In the following table I have gathered the Poisson's ratio and minimum optical phonon frequency of 14 crystals of space group I4/mmm, which were obtained from r2SCAN calculations carried out in the unnamed plane-wave code. The column for mean atomic mass follows from the formula alone and is therefore not a calculated result.

| crystal | Poisson's ratio | min. optical phonon at Γ (cm⁻¹) | mean atomic mass (u) |
|---|---|---|---|
| LiHf2 | 0.244 | 130.4 | 121.31 |
| Cu2PtRh | 0.377 | 101.6 | 106.27 |
| CuAgSn | 0.396 | 65.2 | 96.71 |
| HfTa3C4 | 0.212 | 104.0 | 96.17 |
| Al3W2 | 0.309 | 112.2 | 89.73 |
| Nb2W2C3 | 0.262 | 93.5 | 84.22 |
| Ru2Ge3 | 0.318 | 82.5 | 84.01 |
| Al2Pt | 0.374 | 154.8 | 83.01 |
| Hf2Nb2C3 | 0.267 | 154.7 | 82.69 |
| Ba3Sn2O7 | 0.269 | 73.5 | 63.45 |
| Al4Pt | 0.294 | 79.5 | 60.60 |
| Nb2Si2C3 | 0.299 | -76.0 | 39.72 |
| Ti2MoN3 | 0.304 | 51.4 | 38.95 |
| YSc2N3 | 0.192 | 85.6 | 36.81 |

Of all the crystals in the table, CuAgSn has the highest Poisson's ratio at 0.396, while YSc2N3 has the lowest Poisson's ratio at 0.192. In this table, the mean atomic mass and the Poisson's ratio do not seem to be related in any clear way. Whenever a frequency in the table is negative, it indicates an imaginary mode, and the structure is then not stable in this form.